### Density of states near the Fermi level and maximum shift of a host atom of point defects in crystals that contain magnesium

Below you will find 14 point defects in crystals that contain magnesium with their density of states near the Fermi level and maximum shift of a host atom, all of them computed with PBEsol in VASP 6.6.1.

| crystal | crystal structure | defect | DOS within 0.4 eV of the Fermi level (states/eV per atom) | max. shift of a host atom (Å) |
|---|---|---|---|---|
| Sr4LiMg | I422 | Mg vacancy, cell of 23 atoms | 1.2 | 0.27 |
| MgSc2Ga2 | P4/mbm | Mg-on-Sc antisite, cell of 30 atoms | 0.7 | 0.04 |
| MgAl2 | cubic Laves | Al vacancy, cell of 47 atoms | 0.4 | 0.11 |
| Y2MgGe2 | P4/mbm | Mg vacancy, cell of 29 atoms | 0.4 | 0.05 |
| MgCuPI | Pmm2 | P-on-Cu antisite, cell of 32 atoms | 0.4 | 0.43 |
| MgTi4O8 | R-3m | H interstitial, cell of 27 atoms | 0.4 | 0.17 |
| Mg | hcp | Mg interstitial, cell of 37 atoms | 0.4 | 1.00 |
| Mg3CdCu8 | P-4m2 | Cu-on-Mg antisite (next to 12 Cu and 4 Mg), cell of 24 atoms | 0.4 | 0.12 |
| MgCu4Sn | F-43m | Mg-on-Sn antisite, cell of 24 atoms | 0.3 | 0.04 |
| MgCdAg2 | Heusler | Mg vacancy, cell of 31 atoms | 0.3 | 0.09 |
| MgPd5P | P4/mmm | Mg-on-Pd antisite (12-fold site), cell of 28 atoms | 0.2 | 0.12 |
| MgAgSb | I-4m2 | H interstitial, +1.2% biaxial strain in the (001) plane, cell of 25 atoms | 0.2 | 0.20 |
| MgCuSb | I-4m2 | Sb vacancy, −1.5% biaxial strain in the (001) plane, cell of 23 atoms | 0.2 | 0.13 |
| MgNiH2 | P4/mmm | Ni vacancy, +1% biaxial strain in the (001) plane, cell of 31 atoms | 0.2 | 0.16 |

The density of states near the Fermi level does not follow the maximum shift of a host atom in any obvious pattern here.